**Computed mean nearest-neighbour distance, effective electron mass, formation energy and minimum direct gap across crystals of space group Cmmm**

Using PBEsol in GPAW 26.7.0, the mean nearest-neighbour distance, effective electron mass, formation energy and minimum direct gap were calculated for 13 crystals of space group Cmmm, and the results are tabulated below.

\begin{tabular}{lrrrr}
\hline
crystal & mean nearest-neighbour distance (Å) & electron mass (mₑ) & formation energy (eV/atom) & minimum direct gap (eV) \\
\hline
K6BrCl5 & 3.2324 & 0.376 & -1.924 & 4.42 \\
Cs2Ba2BrCl5 & 3.0933 & 0.453 & -2.285 & 4.49 \\
Rb2Ca2BrCl5 & 2.8594 & 0.407 & -2.263 & 4.65 \\
Mg4TeSeS2 & 2.6926 & 0.278 & -1.186 & 1.19 \\
Zr2HfPb3S9 & 2.5525 & 0.285 & -0.981 & 0.82 \\
RbKAl2Cl8 & 2.5099 & 0.478 & -1.679 & 3.62 \\
Ba2SrZr3O9 & 2.2455 & 0.482 & -3.368 & 3.39 \\
Ba2SrTi3O9 & 2.1341 & 0.554 & -3.197 & 1.94 \\
Ca3ZnF8 & 2.1247 & 0.590 & -3.465 & 5.57 \\
NbBiO4 & 2.0320 & 0.511 & -2.033 & 1.29 \\
KAl2TlF8 & 1.9867 & 0.736 & -3.133 & 5.78 \\
TaAlO4 & 1.9468 & 0.824 & -2.918 & 1.82 \\
TiSiO4 & 1.8313 & 0.816 & -2.859 & 1.09 \\
\hline
\end{tabular}

Where the effective electron mass is larger, the mean nearest-neighbour distance is mostly smaller. For Cs2Ba2BrCl5 and Zr2HfPb3S9 the order is different: Cs2Ba2BrCl5 has the larger effective electron mass (0.453 mₑ versus 0.285 mₑ), while its mean nearest-neighbour distance (3.0933 Å) is larger than that of Zr2HfPb3S9 (2.5525 Å). The largest mean nearest-neighbour distance belongs to K6BrCl5 and the smallest mean nearest-neighbour distance to TiSiO4.